# Notes on minimum direct gaps of crystals that contain germanium

I used GPAW with PBE to calculate the minimum direct gaps of the 8 crystals that contain germanium in this table. The geometries come from an earlier relaxation with PBEsol. Unlike the other columns, the mean atomic mass follows directly from the formula.

\begin{tabular}{lrrr}
\hline
crystal & structure & minimum direct gap (eV) & mean atomic mass (u) \\
\hline
YTaGe2O6 & Fm-3m & 1.362 & 51.1 \\
Ge2CO6 & C222 & 3.421 & 28.1 \\
GeSnTeS & R3m & 0.205 & 87.8 \\
Ru2SiGe & P2\_1 & 0.283 & 75.7 \\
Cs2GeSnBr6 & P4/m & 0.292 & 93.7 \\
MgGeAs2 & Pna2\_1 & 0.849 & 61.7 \\
Ge2SnO6 & C222 & 2.558 & 40.0 \\
HfGeO4 & Cmmm & 1.667 & 52.5 \\
\hline
\end{tabular}

As a rule in this table, a larger minimum direct gap goes together with a lower mean atomic mass. An exception is Cs2GeSnBr6: its minimum direct gap is larger than that of GeSnTeS (0.292 eV against 0.205 eV), yet its mean atomic mass is higher (93.7 u against 87.8 u). Ge2CO6 has the largest minimum direct gap in the table, 3.421 eV, and GeSnTeS has the smallest minimum direct gap, 0.205 eV. Among the entries, 4 crystals contain oxygen. Their mean minimum direct gap is 2.252 eV, while the others average 0.407 eV. I keep in mind that calculations like these say nothing about whether each crystal can be made, and some exist only on paper.